Results for crystals of three elements: formation energy and mean nearest-neighbour distance

For 16 crystals of three elements, the formation energy and mean nearest-neighbour distance were calculated with PBEsol+D3(BJ) in GPAW. The results are given below. The column for mean atomic mass is derived from the formula of each crystal and involves no calculation.

| crystal | formation energy (eV/atom) | mean atomic mass (u) | mean nearest-neighbour distance (Å) |
|---|---|---|---|
| HgPbS2 (R-3m) | -0.4224 | 118.0 | 2.770 |
| CdHgS2 (R3m) | -0.4677 | 94.3 | 2.506 |
| ZnSnAs2 (R3m) | -0.0693 | 83.5 | 2.467 |
| LiTlC (half-Heusler) | 0.7055 | 74.4 | 2.358 |
| MgCdSe2 (P3m1) | -0.8254 | 73.7 | 2.561 |
| Cu3IO (Pm-3m) | -0.0782 | 66.7 | 2.229 |
| Ga3AsP2 (P-4m2) | -0.3123 | 57.7 | 2.379 |
| AlInSi (half-Heusler) | 0.2831 | 56.6 | 2.723 |
| Zn3SeS2 (P3m1) | -0.7731 | 56.5 | 2.317 |
| RbCdF3 (cubic perovskite) | -2.4454 | 51.0 | 2.368 |
| GaInO3 (R32) | -1.8076 | 46.5 | 2.032 |
| AlGa2P3 (Cm) | -0.3933 | 43.2 | 2.351 |
| KCdF3 (cubic perovskite) | -2.4082 | 41.7 | 2.355 |
| AlInO3 (R3c) | -2.3749 | 38.0 | 1.928 |
| Si6SnC5 (P31m) | 0.2505 | 28.9 | 1.822 |
| B12AsP (R3m) | -0.2225 | 16.8 | 1.760 |

The mean nearest-neighbour distance ranges from 1.760 Å for B12AsP to 2.770 Å for HgPbS2. Crystals with a higher mean atomic mass tend to have a larger mean nearest-neighbour distance as well, though not without exception. The tendency does not hold for LiTlC and AlInSi. Although LiTlC has a higher mean atomic mass (74.4 u against 56.6 u), its mean nearest-neighbour distance is smaller (2.358 Å against 2.723 Å).